For this exercise we computed the density and volume per atom of 9 crystals that contain aluminium with PET-MAD-S 1.6, using UPET, and collected the results in the following table. Unlike the other columns, the mean atomic mass was not calculated but simply follows from the formula of each crystal.

| crystal | structure | mean atomic mass (u) | density (g/cm³) | volume per atom (Å³) |
|---|---|---|---|---|
| Mg6AlSn | P-6m2 | 36.44 | 2.8 | 21.38 |
| Al3SiB5 | Amm2 | 18.12 | 3.1 | 9.65 |
| ScAl2N3 | P3m1 | 23.49 | 3.3 | 11.71 |
| YAl3B2N6 | P3m1 | 22.96 | 3.8 | 10.06 |
| Al3InSb2P2 | Cm | 62.65 | 4.0 | 25.97 |
| Al2In4SbP5 | Cm | 65.82 | 4.3 | 25.23 |
| AlIn2As2P | I-4m2 | 72.91 | 4.7 | 25.58 |
| AlGa2InSb2As2 | Cm | 84.33 | 5.1 | 27.31 |
| AlIn2Sb3 | P3m1 | 103.65 | 5.2 | 33.07 |

There is a general tendency in the table for the mean atomic mass to increase as the volume per atom increases. Not every pair follows the trend. Compare Al3InSb2P2 and Al2In4SbP5: the volume per atom is 25.97 Å³ for Al3InSb2P2 and 25.23 Å³ for Al2In4SbP5, while the mean atomic mass is 62.65 u and 65.82 u, so here the mean atomic mass is lower for the crystal whose volume per atom is larger. As for the volume per atom, the two ends of the range are marked by AlIn2Sb3 with 33.07 Å³ and by Al3SiB5 with 9.65 Å³. Whether all of these crystals can be made is not something these calculations reveal, and some exist only on paper.